# Calculated Young's modulus, density and longitudinal speed of sound of crystals of space group P3m1

We start with a table of 11 crystals of space group P3m1. Its columns show the Young's modulus, density and longitudinal speed of sound, each calculated with MACE at the MACE-MPA-0 level.

| crystal | Young's modulus (GPa) | density (g/cm³) | longitudinal speed of sound (km/s) |
|---|---|---|---|
| CdHg2Se3 | 35 | 6.73 | 2.890 |
| Ge3Sn2C | 61 | 5.70 | 4.023 |
| MgCdO2 | 82 | 4.83 | 5.241 |
| Hf2Mo2CN3 | 293 | 11.04 | 6.107 |
| VMoSiC | 194 | 6.49 | 6.501 |
| TaWMo2C4 | 402 | 11.84 | 7.070 |
| TiAl2Mo3C2 | 258 | 6.45 | 7.099 |
| HfCr5CN5 | 312 | 8.06 | 7.156 |
| TaCrMo2N4 | 422 | 10.01 | 7.565 |
| TaNbVC3 | 474 | 9.41 | 7.778 |
| V3CrMoN5 | 322 | 6.90 | 8.062 |

As a rule, crystals with a higher density also have a higher Young's modulus, though there are exceptions. Compared with MgCdO2, CdHg2Se3 has the higher density (6.73 g/cm³ against 4.83 g/cm³), yet its Young's modulus of 35 GPa is lower than the 82 GPa of MgCdO2. It is worth remembering that not all of these crystals need to be makeable, and calculations of this kind cannot tell us which are. Some exist only on paper.